**Computed mean nearest-neighbour distance and maximum zone-centre phonon frequency without LO shift for crystals of four elements**

Calculations with LDA in GPAW 26.7.0 gave the mean nearest-neighbour distance and maximum zone-centre phonon frequency without LO shift of 10 crystals of four elements, which are listed in the table.

```
crystal              mean nearest-neighbour distance (Å)  max. phonon at Γ, no LO shift (cm⁻¹)
CdPbTeSe (R3m)                                     2.907                                 135.6
RbNaPb2Br6 (P4/mmm)                                3.112                                 172.9
CsBa2PI2 (P-6m2)                                   3.395                                 228.2
TaNbRuW (F-43m)                                    2.718                                 246.8
BaZnAsF (P4/nmm)                                   2.561                                 285.9
YInAg2S4 (I-4)                                     2.469                                 325.0
LiZnPtSn (F-43m)                                   2.700                                 334.8
ScGaAsP (R3m)                                      2.426                                 340.8
AlGa2SbP2 (I-4m2)                                  2.413                                 417.7
Ba2TaAsO6 (Fm-3m)                                  2.171                                 793.0
```

Of all entries, CsBa2PI2 gave the largest mean nearest-neighbour distance (3.395 Å) and Ba2TaAsO6 the smallest (2.171 Å). Where the maximum zone-centre phonon frequency without LO shift was higher, the mean nearest-neighbour distance was usually smaller. CsBa2PI2 (maximum zone-centre phonon frequency without LO shift 228.2 cm⁻¹, mean nearest-neighbour distance 3.395 Å) and CdPbTeSe (maximum zone-centre phonon frequency without LO shift 135.6 cm⁻¹, mean nearest-neighbour distance 2.907 Å) did not fit: the crystal with the higher maximum zone-centre phonon frequency without LO shift had the larger mean nearest-neighbour distance.